**Crystals that contain silicon: calculated density and volume per atom**

The following table contains calculated values of the density and volume per atom for 10 crystals that contain silicon. The calculations were performed in UPET with PET-OMAD-S+D3(BJ). Unlike the other columns, the mean atomic mass derives from the chemical formula alone.

```
crystal,density (g/cm³),mean atomic mass (u),volume per atom (Å³)
SiS2 (P6_222),2.024,31,25.216
SiSeS (P3m1),4.226,46,18.220
Si3GeO8 (P3),2.488,24,15.842
SiO2 (P6_222),2.423,20,13.724
Ti3Si3N8 (P-6),3.401,24,11.856
HfTiSi4C6 (P3m1),4.972,34,11.433
Si5PbC6 (Cm),5.158,35,11.260
HfSiO4 (I4_1md),7.501,45,9.983
SnSiO4 (Pmn2_1),5.946,35,9.811
Si3GeO8 (C2/m),4.851,24,8.126
```

Of the crystals in the table, SiS2 has the largest volume per atom, at 25.216 Å³, and Si3GeO8 (C2/m) has the smallest, at 8.126 Å³. The volume per atom tends to decrease as the density increases. Crystals whose density is higher mostly show a smaller volume per atom. This does not hold for SiSeS and SiO2. The density is 4.226 g/cm³ for SiSeS and 2.423 g/cm³ for SiO2, whereas the volume per atom is 18.220 Å³ for SiSeS and 13.724 Å³ for SiO2, so that the volume per atom of SiSeS is larger. Although SiSeS has the larger volume per atom, its density is higher than that of SiO2. This follows from its heavier atoms: the mean atomic mass is 46 u for SiSeS and 20 u for SiO2. A second exception is given by Si5PbC6 and Si3GeO8 (C2/m). Of the two, the higher density belongs to Si5PbC6 (5.158 g/cm³, against 4.851 g/cm³ for Si3GeO8 (C2/m)), while its volume per atom of 11.260 Å³ is nonetheless larger than the 8.126 Å³ of Si3GeO8 (C2/m). The atoms of Si5PbC6 are heavier on average than those of Si3GeO8 (C2/m), at 35 u compared with 24 u. This is why Si5PbC6 is the denser of the two even though it has the larger volume per atom.